For 13 crystals that contain lead, the band gaps were calculated with WC using Elk. The results are collected in the following table. The crystal structures had been relaxed with r2SCAN beforehand. The column for mean atomic mass requires no calculation, since it is determined by the chemical formula.

```
crystal           structure  band gap (eV)  mean atomic mass (u)
CaPbBi2              P4/mmm           0.00                 166.3
NaPb3                P4/mmm           0.00                 161.1
Ni3Pb2S2               R-3m           0.00                  93.5
Ru4Si3Pb                 R3           0.00                  87.0
Li2CdPb               P-6m2           0.00                  83.4
SrPbPBr                Pmm2           0.15                 101.4
BaPbPBr                Pmm2           0.15                 113.9
SrPbO2               P4/mmm           0.21                  81.7
SnPbO3                 P4mm           1.16                  74.8
SnPbO3     cubic perovskite           1.34                  74.8
Sr3PbO4               Pm-3m           1.52                  66.8
PbZrO3                 P4mm           2.13                  69.3
SrHf2PbO6            P4/mmm           3.15                  74.8
```

Separating out the 6 crystals that contain oxygen gives a mean band gap of 1.58 eV for this subset and 0.04 eV for the others. The mean atomic mass and the band gap show a broad tendency to run in opposite directions. Crystals with a higher mean atomic mass mostly have a smaller band gap. A counterexample is provided by BaPbPBr and Li2CdPb. The former has the higher mean atomic mass, 113.9 u as opposed to 83.4 u, but the larger band gap, 0.15 eV as opposed to 0.00 eV.